**Crystals of space group I4/mmm, computed density of states near the Fermi level and Fermi velocity**

Calculated values of density of states near the Fermi level and Fermi velocity for 12 crystals of space group I4/mmm follow. Method: revPBE. Program: FLEUR MaX-R8.1. Before these calculations, each structure was relaxed with PBEsol. Unlike the other columns, the mean atomic mass follows directly from the formula.

| crystal | DOS within 0.2 eV of the Fermi level (states/eV per atom) | mean atomic mass (u) | mean Fermi velocity (×10⁵ m/s) |
|---|---|---|---|
| Mn3Ga | 0.8 | 59 | 3.0 |
| TaAl3 | 0.2 | 65 | 3.5 |
| NbGa3 | 0.2 | 76 | 3.5 |
| TiTaAl2 | 0.6 | 71 | 4.3 |
| NbPd3 | 0.5 | 103 | 4.6 |
| AgBi2 | 0.5 | 175 | 9.3 |
| AgSn2 | 0.4 | 115 | 10.0 |
| Ga2Ag | 0.4 | 82 | 10.8 |
| AgAu2 | 0.3 | 167 | 11.0 |
| AlAu2 | 0.2 | 140 | 11.6 |
| Zn2Au | 0.3 | 109 | 12.0 |
| In2Ag | 0.4 | 113 | 12.3 |

A higher Fermi velocity mostly goes with a higher mean atomic mass in this table. Zn2Au runs against this: its Fermi velocity is higher than that of AgBi2 (12.0 ×10⁵ m/s against 9.3 ×10⁵ m/s), yet its mean atomic mass is lower (109 u against 175 u).